## Calculated band gap, surface energy, electron affinity and ionisation energy of films that contain antimony

Here is what I got for 9 films that contain antimony. The table lists their band gap, surface energy, electron affinity and ionisation energy, all calculated with PBEsol in VASP.

```json
[
  {"crystal": "Ca4SbPO(100)", "crystal structure": "I4mm", "film": "4.5 Å", "band gap (eV)": 0.98, "surface energy (J/m²)": 0.7, "electron affinity (eV)": 1.615, "ionisation energy (eV)": 2.599},
  {"crystal": "Li3Sb(110)", "crystal structure": "Fm-3m", "film": "4.6 Å", "band gap (eV)": 0.53, "surface energy (J/m²)": 0.6, "electron affinity (eV)": 2.947, "ionisation energy (eV)": 3.474},
  {"crystal": "KCdSb(100)", "crystal structure": "P4/nmm", "film": "7.2 Å", "band gap (eV)": 0.26, "surface energy (J/m²)": 0.4, "electron affinity (eV)": 3.124, "ionisation energy (eV)": 3.386},
  {"crystal": "NaMgSb(100)", "crystal structure": "P4/nmm", "film": "11.5 Å", "band gap (eV)": 0.81, "surface energy (J/m²)": 0.5, "electron affinity (eV)": 3.370, "ionisation energy (eV)": 4.181},
  {"crystal": "Bi3SbTe3S3(010)", "crystal structure": "Cm", "film": "4.2 Å", "band gap (eV)": 1.68, "surface energy (J/m²)": 0.2, "electron affinity (eV)": 3.471, "ionisation energy (eV)": 5.153},
  {"crystal": "BiSbTe2Se(010)", "crystal structure": "Cm", "film": "4.3 Å", "band gap (eV)": 1.18, "surface energy (J/m²)": 0.3, "electron affinity (eV)": 3.642, "ionisation energy (eV)": 4.822},
  {"crystal": "Ga2In2SbAs3(010)", "crystal structure": "Cm", "film": "8.5 Å", "band gap (eV)": 0.87, "surface energy (J/m²)": 0.5, "electron affinity (eV)": 3.947, "ionisation energy (eV)": 4.820},
  {"crystal": "Ga5SbAs4(11-20)", "crystal structure": "R3m", "film": "8.1 Å", "band gap (eV)": 0.80, "surface energy (J/m²)": 0.6, "electron affinity (eV)": 4.049, "ionisation energy (eV)": 4.854},
  {"crystal": "In5SbP4(11-20)", "crystal structure": "R3m", "film": "6.4 Å", "band gap (eV)": 0.46, "surface energy (J/m²)": 0.6, "electron affinity (eV)": 4.619, "ionisation energy (eV)": 5.077}
]
```

Crystals with a higher ionisation energy mostly have a larger electron affinity as well, though not in every case. It doesn't hold for every pair. For Bi3SbTe3S3(010) I get an ionisation energy of 5.153 eV and an electron affinity of 3.471 eV, for Ga2In2SbAs3(010) an ionisation energy of 4.820 eV and an electron affinity of 3.947 eV, so Bi3SbTe3S3(010) has the higher ionisation energy but its electron affinity is smaller.